This table holds the minimum optical phonon frequency and density for 10 crystals that contain germanium. None of it is measured: the numbers were computed with r2SCAN, using the unnamed plane-wave code. Keep in mind that the mean atomic mass is fixed by the formula and is not an output of the calculations.

```
crystal,structure,min. optical phonon at Γ (cm⁻¹),mean atomic mass (u),density (g/cm³)
GeO2,P2_1/c,-54.8,34.9,4.12
Ge2SnO6,C2/c,71.6,40.0,5.00
LiZnGe,P6_3mc,63.0,48.3,4.94
Ti2SiGe,C2/m,79.5,49.1,5.37
AlNi4Ge3,Im-3m,19.7,60.0,8.13
SiGe3,P3m1,68.2,61.5,4.64
GaNi4Ge3,Im-3m,31.1,65.3,8.74
SiGe4Sn,P3m1,49.4,72.9,4.99
Ge7Sn,Pmm2,61.8,78.4,5.36
CdCu2GeSe4,I-42m,46.8,78.5,5.65
```

Plotting the density against the minimum optical phonon frequency for this set gives no clear pattern. For those new to these tables: negative frequencies are how imaginary modes are written here. Any such mode tells us the structure is not stable as built.